For 14 crystals that contain manganese, the maximum atomic spin moment and density of states near the Fermi level listed here were calculated with LDA, using SIESTA. Prior to the calculations, PBEsol was used to relax the crystal structures. Mean atomic masses are taken from the formula rather than from the calculations.

```
crystal        structure  mean atomic mass (u)  max. spin moment of an atom (μB)  DOS within 0.2 eV of the Fermi level (states/eV per atom)
TiMnSi2           Pmn2_1                 39.74                              0.90                                                       0.61
K2MnCoF6          P4/mmm                 30.61                              4.41                                                       0.55
Ca2MnCoO6         P4/mmm                 29.00                              2.20                                                       0.60
MnFeCo6           P4/mmm                 58.05                              2.32                                                       1.61
Mn3Fe3GeSn         P-6m2                 65.46                              1.77                                                       0.88
MnNi3         Cu3Au type                 57.75                              2.96                                                       1.25
MnFePt6           P4/mmm                160.16                              3.76                                                       0.89
MnFe3B4               Pm                 33.21                              1.55                                                       0.65
TaNbMn4            F-43m                 82.27                              0.00                                                       1.73
Mn3Fe3Co2          P-4m2                 56.28                              2.43                                                       1.04
CsMn2P2           I4/mmm                 60.95                              1.66                                                       0.74
K2MnAgF6           Fm-3m                 35.50                              3.70                                                       0.20
MnFeNi6            Fm-3m                 57.87                              3.08                                                       0.87
MnAl5Co2NiPt          Pm                 56.15                              1.13                                                       0.52
```

Crystals with a higher density of states near the Fermi level mostly have a higher mean atomic mass as well. Against this tendency, Mn3Fe3Co2 has a higher density of states near the Fermi level than CsMn2P2 (1.04 states/eV per atom against 0.74 states/eV per atom) but a lower mean atomic mass (56.28 u against 60.95 u). For Mn3Fe3GeSn and MnFePt6, the density of states near the Fermi level is close (0.88 states/eV per atom and 0.89 states/eV per atom), whereas the mean atomic mass is not (65.46 u and 160.16 u).